## Calculated gap between filled and empty levels and substitution energy for point defects in crystals that contain phosphorus

The table lists the gap between filled and empty levels and substitution energy of 9 point defects in crystals that contain phosphorus, all calculated with PBE+D3(BJ) in GPAW.

| crystal | crystal structure | defect | gap between filled and empty levels (eV) | substitution energy (eV) |
|---|---|---|---|---|
| B3PN2 | R32 | Si-doped, cell of 36 atoms | 0.000 | 2.705 |
| ZrPCl | P3m1 | Se-doped, +2.4% biaxial strain in the (0001) plane, cell of 27 atoms | 0.000 | 1.628 |
| Al2B2AsPN2 | P-6m2 | Se-doped, cell of 32 atoms | 0.000 | 1.424 |
| Pd3P2S8 | P-3m1 | Sb-doped, cell of 26 atoms | 1.011 | 1.125 |
| WMoP2Cl2 | P3m1 | Se-doped, cell of 24 atoms | 0.000 | 0.500 |
| SiPBr | Ima2 | S-doped, cell of 30 atoms | 0.126 | 0.362 |
| AlGa3P4 | P-4m2 | As-doped, cell of 32 atoms | 1.579 | 0.226 |
| GaP | zinc blende | As-doped, cell of 32 atoms | 1.605 | 0.214 |
| AlPS4 | P222 | F-doped, cell of 24 atoms | 0.642 | -1.968 |

Where the gap between filled and empty levels is larger, the substitution energy tends to be lower. Compare Sb-doped Pd3P2S8 and S-doped SiPBr. The gap between filled and empty levels of Sb-doped Pd3P2S8 is larger, 1.011 eV against 0.126 eV, but its substitution energy is higher: 1.125 eV against 0.362 eV. The trend fails for As-doped AlGa3P4 and F-doped AlPS4 too. Here As-doped AlGa3P4 carries the larger gap between filled and empty levels (1.579 eV against 0.642 eV), while the substitution energy of As-doped AlGa3P4, 0.226 eV, is higher than the -1.968 eV of F-doped AlPS4. All defects here carry no charge. We compute their energies for atoms exchanged with the pure elements.